The table lists the outward shift of the neighbours and maximum shift of a host atom of 11 scandium vacancies. All values were calculated with SevenNet-l3i5 in SevenNet 0.13.0.

| crystal | crystal structure | defect | mean outward shift of neighbours (Å) | max. shift of a host atom (Å) |
|---|---|---|---|---|
| ScAu3 | P6_3/mmc | Sc vacancy, cell of 23 atoms | 0.0 | 0.044 |
| MgSc7 | P-6m2 | Sc vacancy (site 3 of 3), cell of 23 atoms | 0.0 | 0.056 |
| Sc2Te2Se | – | Sc vacancy, sheet, cell of 34 atoms | 0.1 | 0.111 |
| Sc2MnSe4 | spinel | Sc vacancy, cell of 27 atoms | 0.0 | 0.180 |
| Sc4AlInN6 | Cm | Sc vacancy (site 1 of 4), cell of 35 atoms | 0.1 | 0.193 |
| Y2Sc2InN5 | R-3m | Sc vacancy, cell of 29 atoms | 0.2 | 0.214 |
| LaSc2S4I | P4/mmm | Sc vacancy, cell of 31 atoms | 0.2 | 0.232 |
| Sc3Al2N5 | C2/m | Sc vacancy (site 1 of 2), cell of 29 atoms | 0.1 | 0.275 |
| Sc2AlGaO6 | Cm | Sc vacancy (6-fold site), cell of 29 atoms | 0.2 | 0.308 |
| ScTaO4 | Cmmm | Sc vacancy, cell of 23 atoms | 0.2 | 0.603 |
| Sc2P3H3O9 | P6_3/m | Sc vacancy, cell of 33 atoms | 0.5 | 0.885 |

- The maximum shift of a host atom and the outward shift of the neighbours tend to rise together. Some crystals do not follow this.
- The Sc vacancy in Sc3Al2N5 and the Sc vacancy in Y2Sc2InN5 do not fit the tendency. The maximum shift of a host atom is 0.275 Å for the Sc vacancy in Sc3Al2N5 and 0.214 Å for the Sc vacancy in Y2Sc2InN5. The outward shift of the neighbours is 0.1 Å for the Sc vacancy in Sc3Al2N5 and 0.2 Å for the Sc vacancy in Y2Sc2InN5, so the outward shift of the neighbours of the Sc vacancy in Sc3Al2N5 is smaller.
- The maximum shift of a host atom ranges from 0.044 Å for the Sc vacancy in ScAu3 to 0.885 Å for the Sc vacancy in Sc2P3H3O9.
- The 3 crystals that contain oxygen have a mean maximum shift of a host atom of 0.599 Å. The others have a mean of 0.163 Å.